**Computed change in volume per atom and gap between filled and empty levels for a set of point defects in crystals that contain oxygen**

The change in volume per atom and gap between filled and empty levels given here for 17 point defects in crystals that contain oxygen were obtained by calculation, with r2SCAN as the method and the unnamed code as the code.

```json
[
  {"crystal": "NbAlO4", "crystal structure": "Pbcn", "defect": "Zn-doped, cell of 48 atoms", "change in volume (%)": 1.18, "gap between filled and empty levels (eV)": 0.000},
  {"crystal": "AlAgO2", "crystal structure": "R-3m", "defect": "Sn-doped, cell of 28 atoms", "change in volume (%)": 5.47, "gap between filled and empty levels (eV)": 0.000},
  {"crystal": "PbO2", "crystal structure": "Pa-3", "defect": "Nb-doped, cell of 48 atoms", "change in volume (%)": -0.57, "gap between filled and empty levels (eV)": 0.000},
  {"crystal": "Ge2SnO6", "crystal structure": "C2", "defect": "Ag-doped, cell of 36 atoms", "change in volume (%)": -1.30, "gap between filled and empty levels (eV)": 0.872},
  {"crystal": "Ta2O5", "crystal structure": "Cmmm", "defect": "25% Bi", "change in volume (%)": 3.77, "gap between filled and empty levels (eV)": 1.443},
  {"crystal": "Ti3O", "crystal structure": "P-31c", "defect": "Cl-doped, cell of 48 atoms", "change in volume (%)": 1.95, "gap between filled and empty levels (eV)": 0.000},
  {"crystal": "In2Si2O7", "crystal structure": "C2/m", "defect": "Sb-doped, cell of 55 atoms", "change in volume (%)": 0.67, "gap between filled and empty levels (eV)": 2.470},
  {"crystal": "PbTiO3", "crystal structure": "P4mm", "defect": "Li-doped, cell of 30 atoms", "change in volume (%)": 0.21, "gap between filled and empty levels (eV)": 0.000},
  {"crystal": "In2O3", "crystal structure": "R-3c", "defect": "As-doped, cell of 30 atoms", "change in volume (%)": -0.08, "gap between filled and empty levels (eV)": 0.872},
  {"crystal": "Ti3SnO8", "crystal structure": "Immm", "defect": "12.5% N", "change in volume (%)": 2.32, "gap between filled and empty levels (eV)": 1.018},
  {"crystal": "BaMg2P2O8", "crystal structure": "R-3", "defect": "25% As", "change in volume (%)": 2.00, "gap between filled and empty levels (eV)": 5.435},
  {"crystal": "MnAlO3", "crystal structure": "P-1", "defect": "F-doped, cell of 30 atoms", "change in volume (%)": 1.57, "gap between filled and empty levels (eV)": 0.609},
  {"crystal": "LiLa2FeO6", "crystal structure": "R-3", "defect": "Ba-doped, cell of 40 atoms", "change in volume (%)": 1.01, "gap between filled and empty levels (eV)": 0.000},
  {"crystal": "TiO2", "crystal structure": "Pnma", "defect": "12.5% Sb", "change in volume (%)": 2.98, "gap between filled and empty levels (eV)": 0.000},
  {"crystal": "NiO", "crystal structure": "R-3m", "defect": "Pb-doped, cell of 28 atoms", "change in volume (%)": 6.24, "gap between filled and empty levels (eV)": 1.295},
  {"crystal": "LiNbO3", "crystal structure": "R-3", "defect": "P-doped, cell of 40 atoms", "change in volume (%)": 6.94, "gap between filled and empty levels (eV)": 1.270},
  {"crystal": "ZrO2", "crystal structure": "P4_2/nmc", "defect": "Y-doped, cell of 24 atoms", "change in volume (%)": 2.03, "gap between filled and empty levels (eV)": 0.000}
]
```

- The values for change in volume per atom and gap between filled and empty levels appear unrelated in this table.
- Although the change in volume per atom of BaMg2P2O8 with 25% As (2.00 %) is close to that of Y-doped ZrO2 (2.03 %), their gap between filled and empty levels differs clearly, at 5.435 eV against 0.000 eV.
- The largest change in volume per atom in this set belongs to P-doped LiNbO3 (6.94 %), and the smallest change in volume per atom belongs to Ag-doped Ge2SnO6 (-1.30 %).